The table below lists the effective hole mass and band gap of 10 crystals that contain lutetium, calculated with PBE in GPAW. The mean atomic mass is given by the formula alone, so it is not a calculated result.

| crystal | structure | hole mass (mₑ) | band gap (eV) | mean atomic mass (u) |
|---|---|---|---|---|
| Lu2HgS4 | spinel | 0.24 | 0.4 | 96.97 |
| SrLuCuS3 | Cmcm | 0.62 | 1.3 | 70.39 |
| CsRbLu2Se4 | P1 | 0.40 | 1.9 | 110.53 |
| LuTaO4 | P-4m2 | 1.47 | 2.1 | 69.99 |
| RbLuS2 | R-3m | 0.51 | 2.3 | 81.14 |
| LuMgScO4 | I4mm | 1.22 | 2.7 | 44.03 |
| LuScO3 | P3m1 | 0.86 | 3.6 | 53.58 |
| Lu2TaNbO8 | P2 | 1.97 | 3.6 | 62.65 |
| LuYSi2O7 | C2 | 2.63 | 4.8 | 39.28 |
| LaLuAl2O6 | R32 | 0.95 | 4.9 | 46.38 |

Of all the crystals here, LaLuAl2O6 has the largest band gap (4.9 eV), while Lu2HgS4 has the smallest (0.4 eV). Looking down the columns, the crystals with the larger band gap usually have the lower mean atomic mass. This does not hold for LuScO3 and LuMgScO4. Although LuScO3 has a larger band gap, 3.6 eV against 2.7 eV, its mean atomic mass of 53.58 u is higher than the 44.03 u of LuMgScO4. For the 6 crystals that contain oxygen, the average band gap is 3.6 eV. For all the others it is 1.5 eV.